Table of volume per atom and density, crystals that contain germanium

Calculations with r2SCAN+rVV10 in VASP gave the volume per atom and density shown here. The set covers 16 crystals that contain germanium. The column of mean atomic mass needs no calculation. The formula fixes it.

```
crystal,volume per atom (Å³),mean atomic mass (u),density (g/cm³)
GaGe2SbTe5 (R3m),28.692,108,6.27
SiGeSn2 (R3m),27.862,85,5.04
GeSb4Se4 (P-3m1),27.157,97,5.95
Ga4GeTe6S (P-3m1),26.129,96,6.09
ScGeSbSe4 (R3m),25.086,79,5.25
CdGeSe2 (P4mm),23.906,86,5.96
Ge2SeS (Pmc2_1),22.296,64,4.77
Si3Ge (R3m),20.641,39,3.16
Si4Ge3Pb2C3 (P3m1),17.757,65,6.08
SiGe (NiAs type),17.735,50,4.71
TiPdGe (half-Heusler),17.181,76,7.31
TiTaSi3Ge (C222),14.590,64,7.32
SrGeO3 (cubic perovskite),10.967,42,6.31
SiGeSn2O8 (Immm),10.235,39,6.30
SiGe3C4 (Pm-3m),9.776,37,6.24
GeC3 (Imm2),8.730,27,5.17
```

In most cases, where the mean atomic mass is higher, the volume per atom is larger. The trend fails for TiTaSi3Ge against Si3Ge. Mean atomic mass: 64 u and 39 u. Volume per atom: 14.590 Å³ and 20.641 Å³. The volume per atom of TiTaSi3Ge is smaller despite the higher mean atomic mass. TiPdGe and Ge2SeS are another exception. TiPdGe has the higher mean atomic mass, 76 u against 64 u. Yet its volume per atom is smaller, 17.181 Å³ against 22.296 Å³. The volume per atom spans from 8.730 Å³ for GeC3 to 28.692 Å³ for GaGe2SbTe5.